We begin with a table of 8 films with (311) faces. It shows the mean nearest-neighbour distance and surface energy of each crystal, calculated in UPET with PET-OMAD-S.

| crystal | crystal structure | film | mean nearest-neighbour distance (Å) | surface energy (J/m²) |
|---|---|---|---|---|
| W(311) | bcc | 5.8 Å | 2.57 | 3.9 |
| Ru(311) | fcc | 13.5 Å | 2.59 | 3.3 |
| Rh(311) | fcc | 8.0 Å | 2.59 | 2.7 |
| Nb(311) | bcc | 5.5 Å | 2.69 | 2.6 |
| SrB6(311) | Pm-3m | 3.8 Å | 1.82 | 2.1 |
| Pd(311) | fcc | 10.5 Å | 2.67 | 1.8 |
| Al(311) | fcc | 6.1 Å | 2.77 | 1.1 |
| Sr(311) | bcc | 6.5 Å | 3.96 | 0.4 |

When we compare surface energy and mean nearest-neighbour distance, we find that they tend to move in opposite directions: a higher surface energy mostly goes with a smaller mean nearest-neighbour distance. The tendency does not hold for every pair. Compare Ru(311) and SrB6(311): Ru(311) has the higher surface energy (3.3 J/m² against 2.1 J/m²), while its mean nearest-neighbour distance is larger (2.59 Å against 1.82 Å).